Computed density, lattice parameter a and net spin moment per atom for crystals of space group P-43m

For 8 crystals of space group P-43m I have computed the density, lattice parameter a and net spin moment per atom with r2SCAN, using the unnamed code. The results are collected in the table below. I have included the mean atomic mass for reference. It is taken from the formula, not computed.

| crystal | density (g/cm³) | a (Å) | net moment per atom (μB) | mean atomic mass (u) |
|---|---|---|---|---|
| Li3CrS4 | 1.63 | 5.8951 | 0.125 | 25.13 |
| Fe7RhRe4Si4 | 11.54 | 5.7937 | 0.764 | 84.44 |
| MnCd3Te4 | 5.46 | 6.5000 | 0.625 | 112.82 |
| La3GdPt4Bi4 | 11.11 | 6.8926 | 0.586 | 182.52 |
| FeCu3S4 | 4.11 | 5.3279 | 0.375 | 46.84 |
| FeCu3Se4 | 5.53 | 5.5279 | 0.376 | 70.30 |
| Mn3CdTe4 | 4.96 | 6.4129 | 1.875 | 98.45 |
| LaGd3Pt4Bi4 | 11.79 | 6.7953 | 1.753 | 185.58 |

On the whole, crystals with a higher mean atomic mass also have a larger net spin moment per atom, although the rule is not without exceptions. I note an exception in La3GdPt4Bi4 and Fe7RhRe4Si4. Although La3GdPt4Bi4 has a higher mean atomic mass (182.52 u) than Fe7RhRe4Si4 (84.44 u), its net spin moment per atom of 0.586 μB is smaller than the 0.764 μB found for Fe7RhRe4Si4. Although the mean atomic mass of La3GdPt4Bi4 (182.52 u) is close to that of LaGd3Pt4Bi4 (185.58 u), their net spin moments per atom differ markedly, at 0.586 μB and 1.753 μB.